Crystals of space group P3m1 that contain sulfur: band gaps

Using LDA in GPAW, we calculated the band gaps of 12 crystals of space group P3m1 that contain sulfur, and the results are listed below. Before these calculations, the crystal structures were relaxed with r2SCAN. Mean atomic mass needs no calculation of the crystal. It is fixed by the formula.

```
crystal     band gap (eV)  mean atomic mass (u)
MgZn7Se2S6          1.378                    52
Zn5CdSe2S4          1.186                    60
CdZnS2              1.107                    60
Zn2Cd2SeS3          0.929                    66
Zn4Te2SeS           0.168                    78
Zn6Te3Se2S          0.223                    80
Zr2HfPb3S9          0.645                    85
CdPbS2              1.043                    96
Cd4Te2SeS           0.000                   102
ZnHg3Se2S2          0.000                   111
Hg4Te2SeS           0.000                   146
Hg6Te3Se2S          0.000                   148
```

The 5 crystals that contain tellurium have a mean band gap of 0.078 eV. The rest average 0.898 eV. On the whole, mean atomic mass and band gap pull in opposite directions here: where the mean atomic mass is higher, the band gap is usually smaller. Exceptions exist. Take CdPbS2: its mean atomic mass, 96 u, is higher than that of Zn4Te2SeS, 78 u. Yet its band gap, 1.043 eV, is larger than that of Zn4Te2SeS, 0.168 eV.

Band gaps calculated with LDA tend to fall short of measured band gaps.